Band gap, maximum atomic spin moment and mean nearest-neighbour distance for a set of crystals of space group R-3

Below are 9 crystals of space group R-3 with their band gap, maximum atomic spin moment and mean nearest-neighbour distance, as calculated using VASP 6.6.1 with PBEsol.

```
crystal     band gap (eV)  max. spin moment of an atom (μB)  mean nearest-neighbour distance (Å)
LiMnPO4              1.53                             4.466                                 1.66
FeNiC2O6             0.00                             3.689                                 1.45
Co3TeO6              0.00                             2.545                                 1.95
FeCo6                0.00                             2.475                                 2.43
ZrNiO3               1.27                             1.514                                 2.04
Ba2SrRuSe6           0.00                             1.103                                 2.68
Li8VO6               0.00                             0.958                                 1.91
CoNiO3               0.00                             0.754                                 1.87
Ba2CuB6O12           0.00                             0.667                                 1.52
```

There is no evident trend linking maximum atomic spin moment to mean nearest-neighbour distance in the data below. At the top of the mean nearest-neighbour distance range sits Ba2SrRuSe6 with 2.68 Å. At the bottom is FeNiC2O6 with 1.45 Å.